The following table holds results for 11 films with (010) faces, namely their surface energy and mean nearest-neighbour distance. These were computed with PET-OMAD-S+D3(BJ) in UPET.

```json
[
  {"crystal": "Sc3InN4(010)", "crystal structure": "C2/m", "film": "4.8 Å", "surface energy (J/m²)": 3.28, "mean nearest-neighbour distance (Å)": 2.148},
  {"crystal": "Si2N2O(010)", "crystal structure": "Cmc2_1", "film": "11.1 Å", "surface energy (J/m²)": 2.40, "mean nearest-neighbour distance (Å)": 1.652},
  {"crystal": "HfTiO4(010)", "crystal structure": "P2_12_12", "film": "5.1 Å", "surface energy (J/m²)": 1.54, "mean nearest-neighbour distance (Å)": 1.853},
  {"crystal": "MgZn3O4(010)", "crystal structure": "Cm", "film": "8.2 Å", "surface energy (J/m²)": 1.48, "mean nearest-neighbour distance (Å)": 1.913},
  {"crystal": "YIn2N3(010)", "crystal structure": "Immm", "film": "9.6 Å", "surface energy (J/m²)": 1.39, "mean nearest-neighbour distance (Å)": 2.299},
  {"crystal": "SrSnS3(010)", "crystal structure": "Pnma", "film": "7.7 Å", "surface energy (J/m²)": 0.93, "mean nearest-neighbour distance (Å)": 2.511},
  {"crystal": "Ga5SbAs4(010)", "crystal structure": "Cm", "film": "8.1 Å", "surface energy (J/m²)": 0.88, "mean nearest-neighbour distance (Å)": 2.447},
  {"crystal": "Al2Ga4Sb3As3(010)", "crystal structure": "Cm", "film": "6.3 Å", "surface energy (J/m²)": 0.85, "mean nearest-neighbour distance (Å)": 2.488},
  {"crystal": "MgZnCd2S4(010)", "crystal structure": "Cm", "film": "6.0 Å", "surface energy (J/m²)": 0.69, "mean nearest-neighbour distance (Å)": 2.357},
  {"crystal": "Sb4Te3Se3(010)", "crystal structure": "C2/m", "film": "8.3 Å", "surface energy (J/m²)": 0.68, "mean nearest-neighbour distance (Å)": 2.677},
  {"crystal": "ZnCdSe2(010)", "crystal structure": "Cm", "film": "6.2 Å", "surface energy (J/m²)": 0.57, "mean nearest-neighbour distance (Å)": 2.443}
]
```

- The two ends of the surface energy column are Sc3InN4(010), whose value of 3.28 J/m² is the highest, and ZnCdSe2(010), whose value of 0.57 J/m² is the lowest.
- As a general tendency, the mean nearest-neighbour distance and the surface energy move in opposite directions: crystals whose mean nearest-neighbour distance is larger usually have a lower surface energy.
- MgZnCd2S4(010) and SrSnS3(010) are one counterexample. The mean nearest-neighbour distance of SrSnS3(010) (2.511 Å) is larger than that of MgZnCd2S4(010) (2.357 Å), but the surface energy of SrSnS3(010) (0.93 J/m²) is higher than that of MgZnCd2S4(010) (0.69 J/m²).
- Taken together, the 3 crystals in the table that contain nitrogen have a mean surface energy of 2.36 J/m². For the other crystals, the mean is 0.95 J/m².